Computed change in volume per atom and distance to the site's neighbours of point defects in crystals that contain niobium

The values in the table were obtained from PBEsol calculations in GPAW 26.7.0 and cover the change in volume per atom and distance to the site's neighbours of 11 point defects in crystals that contain niobium.

| crystal | crystal structure | defect | change in volume (%) | mean distance to neighbours (Å) |
|---|---|---|---|---|
| TiNbAlC | P-6m2 | 25% Sn | 1.60 | 2.99 |
| Nb | bcc | W-doped, cell of 32 atoms | -0.38 | 2.80 |
| NbW2Mo | P2/m | 25% Hf, +1% biaxial strain in the (001) plane | 0.46 | 2.79 |
| NbMo | CsCl type | 25% Hf | 1.72 | 2.78 |
| TaNbSb2 | Imm2 | 25% Se | -3.77 | 2.68 |
| TaNbP2 | Imm2 | 20% Hf | 1.27 | 2.57 |
| TaNb3As2P2 | Cm | Ti-doped, cell of 24 atoms | -0.32 | 2.53 |
| TaNb3P4 | Cm | 11.1% Mo | -0.90 | 2.49 |
| NbC | rock salt | W-doped, cell of 32 atoms | -0.50 | 2.20 |
| Ti2NbWO8 | Pm | 12.5% F | 2.02 | 2.15 |
| Ba2NbFeO6 | Fm-3m | Ta-doped, cell of 40 atoms | 0.14 | 2.00 |

The largest change in volume per atom in the table was found for Ti2NbWO8 with 12.5% F (2.02 %), the smallest change in volume per atom for TaNbSb2 with 25% Se (-3.77 %). The distance to the site's neighbours did not follow the change in volume per atom in any clear way across these crystals. We compared the 4 crystals that contain tantalum with the rest: their mean change in volume per atom was -0.93 %, compared with 0.72 % for the others.